Results for crystals of space group P3m1 that contain phosphorus: elastic constant C33 and lattice parameter a

This table lists the elastic constant C33 and lattice parameter a of 9 crystals of space group P3m1 that contain phosphorus, as calculated with PET-MAD-S 1.6+D3(BJ) in UPET 0.3.1. Mean atomic masses in the table follow from the formulas and are not results of the calculations.

```
crystal  C33 (GPa)   a (Å)  mean atomic mass (u)
Mg3SbP        89.4  4.3267                    45
PTeI          36.2  3.9241                    95
AlBPN        383.6  3.1515                    21
AlInAsP      144.1  4.0560                    62
In6As5P      117.5  4.2576                    91
Al3As2P      149.0  3.9482                    44
GaBPN        431.3  3.1810                    31
YGaP2        124.7  4.0865                    55
InBPN        367.5  3.3459                    43
```

The highest elastic constant C33 in the table belongs to GaBPN (431.3 GPa), the lowest to PTeI (36.2 GPa). Crystals with a higher elastic constant C33 mostly have a lower mean atomic mass. AlInAsP and Mg3SbP go against this tendency. The elastic constant C33 of AlInAsP is higher (144.1 GPa against 89.4 GPa), but its mean atomic mass is higher (62 u against 45 u). Down the group, with all else equal, the elastic constant C33 shows no steady trend: AlBPN 383.6 GPa, GaBPN 431.3 GPa, InBPN 367.5 GPa. These results do not establish that all of the crystals can be made, and some exist only on paper.